### Table of mean nearest-neighbour distances for crystals of two elements

The mean nearest-neighbour distances of 13 crystals of two elements were calculated with HSE12s, using the unnamed code, and are given in the table. Mean atomic mass is taken from the formula alone.

<table>
<tr><th>crystal</th><th>structure</th><th>mean nearest-neighbour distance (Å)</th><th>mean atomic mass (u)</th></tr>
<tr><td>BaSn2</td><td>CdI2 type</td><td>3.131</td><td>124.92</td></tr>
<tr><td>Ag5Sn</td><td>R32</td><td>2.958</td><td>109.68</td></tr>
<tr><td>InSe</td><td>rock salt</td><td>2.924</td><td>96.90</td></tr>
<tr><td>Ag8Sn</td><td>I4/mmm</td><td>2.924</td><td>109.07</td></tr>
<tr><td>HgSe</td><td>rock salt</td><td>2.864</td><td>139.78</td></tr>
<tr><td>BaGe2</td><td>CdI2 type</td><td>2.843</td><td>94.20</td></tr>
<tr><td>Al5Cu</td><td>C2/m</td><td>2.774</td><td>33.08</td></tr>
<tr><td>NbMo2</td><td>cubic Laves</td><td>2.761</td><td>94.94</td></tr>
<tr><td>FeNi3</td><td>Cu3Au type</td><td>2.536</td><td>57.98</td></tr>
<tr><td>NiGe</td><td>Pnma</td><td>2.319</td><td>65.66</td></tr>
<tr><td>Ni2B</td><td>I4/mcm</td><td>2.096</td><td>42.73</td></tr>
<tr><td>TiO2</td><td>rutile</td><td>1.932</td><td>26.62</td></tr>
<tr><td>VO2</td><td>rutile</td><td>1.897</td><td>27.65</td></tr>
</table>

The largest mean nearest-neighbour distance belongs to BaSn2 (3.131 Å), the smallest mean nearest-neighbour distance to VO2 (1.897 Å). Mean nearest-neighbour distance tends to be larger where mean atomic mass is higher. NiGe and Al5Cu go against this: NiGe has the higher mean atomic mass (65.66 u against 33.08 u) but the smaller mean nearest-neighbour distance (2.319 Å against 2.774 Å).